This page collects the calculated mean nearest-neighbour distance and density of states near the Fermi level of 8 sheets that contain cobalt, obtained with PBEsol in GPAW.

\begin{tabular}{lrr}
\hline
crystal & mean nearest-neighbour distance (Å) & DOS within 0.2 eV of the Fermi level (states/eV per atom) \\
\hline
CoTe & 2.452 & 1.1 \\
Sr2CoI2O2 & 2.534 & 0.8 \\
CoO2 & 1.861 & 0.7 \\
FeCoPBr & 2.195 & 0.7 \\
CoTe2 & 2.513 & 0.6 \\
CoBi2Te4 & 2.842 & 0.4 \\
CrCoS2I2 & 2.397 & 0.3 \\
CrCoS2Br2 & 2.325 & 0.2 \\
\hline
\end{tabular}

Of all entries, CoBi2Te4 has the largest mean nearest-neighbour distance (2.842 Å) and CoO2 the smallest mean nearest-neighbour distance (1.861 Å). In this table, mean nearest-neighbour distance and density of states near the Fermi level show no clear relation.